For 13 crystals of four elements, the net spin moment per atom and formation energy were calculated with PBE, using CP2K. The table collects the results.

```
crystal             net moment per atom (μB)  formation energy (eV/atom)
MnHgPb2O4 (P4/mmm)                     0.000                       -1.12
Zr2HfVO8 (Pmm2)                        0.083                       -3.08
ZrHf2VO8 (Pmm2)                        0.083                       -3.13
LaTiAl2O6 (I-42m)                      0.100                       -2.89
HfTiTa2O8 (Cmm2)                       0.157                       -3.01
BaSrV2S6 (P-6m2)                       0.158                       -1.33
ZrTi2PbO6 (R32)                        0.189                       -2.47
Ca2TiRuO6 (I4/m)                       0.200                       -2.47
Ti3V3Si2Ge (P-62m)                     0.201                       -0.54
CoRuSiGe (P2_1)                        0.249                       -0.32
Ti2FeNiSn2 (P-4m2)                     0.268                       -0.25
Mn2NiAuSb2 (R3m)                       1.499                       -0.15
MnFeCoPt (Amm2)                        2.252                       -0.19
```

The formation energy and the net spin moment per atom tend to rise together: a higher formation energy usually comes with a larger net spin moment per atom. The tendency does not hold for MnHgPb2O4 and HfTiTa2O8. The formation energy of MnHgPb2O4 is higher (-1.12 eV/atom against -3.01 eV/atom), but its net spin moment per atom is smaller (0.000 μB against 0.157 μB). Among the 3 crystals that contain manganese, the mean net spin moment per atom is 1.250 μB. The other crystals give a mean of 0.169 μB. Of all entries, MnFeCoPt shows the largest net spin moment per atom and MnHgPb2O4 the smallest net spin moment per atom.